For 12 crystals of four elements, I ran PET-OMat-S calculations in UPET and collected the minimum optical phonon frequency, density and maximum zone-centre phonon frequency without LO shift in the table below. The mean atomic mass is given by the composition, so it does not come out of the calculations.

```
crystal             mean atomic mass (u)  min. optical phonon at Γ (cm⁻¹)  density (g/cm³)  max. phonon at Γ, no LO shift (cm⁻¹)
Fe3Co2Ni6Pd (Pm)                    62.0                              102              9.0                                280.77
HfTi2CN2 (Imm2)                     52.4                              178              8.2                                658.82
TiTa2MoO8 (Imm2)                    52.8                              108              7.3                                756.94
SrHfSb2Se2 (P4mm)                  111.3                              -37              7.0                                174.67
SrCoAgAs2 (P4/nmm)                  80.9                               62              6.9                                250.30
SrLuFe2O5 (P4/mmm)                  50.5                              -35              6.7                                589.68
Cu2HgSiSe4 (I-4)                    84.0                               40              6.0                                355.43
YSc2Ga2N5 (R-3m)                    38.8                               69              5.6                                639.32
Ga3InSbP3 (Pmm2)                    67.3                               51              4.6                                345.42
MgTi2CoO6 (R3)                      27.5                              168              4.3                                679.06
Sr2Mn2SiGe (Pmm2)                   64.3                               79              4.2                                306.26
Na4CrPtF12 (R-3m)                   31.5                             -129              3.7                                668.48
```

There is a tendency for the mean atomic mass to be lower where the maximum zone-centre phonon frequency without LO shift is higher. An exception to this is TiTa2MoO8 compared with YSc2Ga2N5. Its maximum zone-centre phonon frequency without LO shift is higher (756.94 cm⁻¹ against 639.32 cm⁻¹), and still its mean atomic mass (52.8 u) is higher than that of YSc2Ga2N5 (38.8 u). Split the table into the 3 crystals that contain titanium and the others: the mean maximum zone-centre phonon frequency without LO shift is 698.27 cm⁻¹ for the first group and 401.15 cm⁻¹ for the second. SrHfSb2Se2 sits at the low end with a maximum zone-centre phonon frequency without LO shift of 174.67 cm⁻¹, and TiTa2MoO8 at the high end with 756.94 cm⁻¹. Read the negative values in the phonon table as imaginary frequencies. An imaginary frequency tells you the structure is not stable in this form.